The workflow computed density, formation energy and mean nearest-neighbour distance for 14 crystals that contain selenium. It used PBEsol as the method and the unnamed code as the program. The results are collected in the following table. The chemical formula alone gives the mean atomic mass. It is listed for reference, not as a calculated result.

```
crystal,structure,density (g/cm³),formation energy (eV/atom),mean atomic mass (u),mean nearest-neighbour distance (Å)
Li4SeSO8,P-1,2.55,-1.74,19.06,1.6715
MgZrSeC,P3m1,3.99,-0.16,51.63,2.1967
Zn2SeS,Cm,4.84,-0.74,60.45,2.3488
MgZnSeS,R3m,3.71,-1.03,50.18,2.4063
Zn2Pb2SeS3,P3m1,5.70,-0.49,90.04,2.5084
MgCd2Se2S,Cmc2_1,4.64,-0.83,73.19,2.5154
Zn4Te3Se,Pm,5.67,-0.45,90.41,2.5355
Hg3SeS2,Cm,7.79,-0.20,124.14,2.5588
TaInSe4,Cmmm,6.66,-0.44,101.94,2.5655
BaMo3Se3,P6_3/m,7.27,-0.86,94.58,2.7379
Cd2SeS,P4/mmm,6.64,-0.50,83.96,2.7580
GeSn5Se6,C2/m,6.18,-0.41,95.00,2.8873
SnPbSeS,P4/mmm,6.94,-0.48,109.24,2.9621
Pb2TeSe,Pmc2_1,8.24,-0.42,155.24,3.0303
```

The density ranges from 2.55 g/cm³ for Li4SeSO8 to 8.24 g/cm³ for Pb2TeSe. As a rule, the mean atomic mass is higher in crystals whose density is higher. The tendency does not hold for every pair. For BaMo3Se3, the density is higher than for TaInSe4 (7.27 g/cm³ and 6.66 g/cm³), but the mean atomic mass is lower (94.58 u and 101.94 u). Although the atoms of TaInSe4 are heavier than those of BaMo3Se3, TaInSe4 has the lower density. This follows from the larger room its atoms occupy, with a volume per atom of 25.41 Å³ against 21.62 Å³. A further exception concerns Cd2SeS and Zn4Te3Se. Of the two, Cd2SeS has the higher density: 6.64 g/cm³ compared with 5.67 g/cm³. Yet the mean atomic mass of Cd2SeS is lower than that of Zn4Te3Se: 83.96 u compared with 90.41 u. More room per atom explains why Zn4Te3Se is less dense than Cd2SeS. The volume per atom is 26.47 Å³ for Zn4Te3Se and 20.99 Å³ for Cd2SeS. This outweighs the heavier atoms of Zn4Te3Se. Of the crystals in the table, 3 contain magnesium. Their mean density is 4.11 g/cm³. For the rest the mean is 6.23 g/cm³.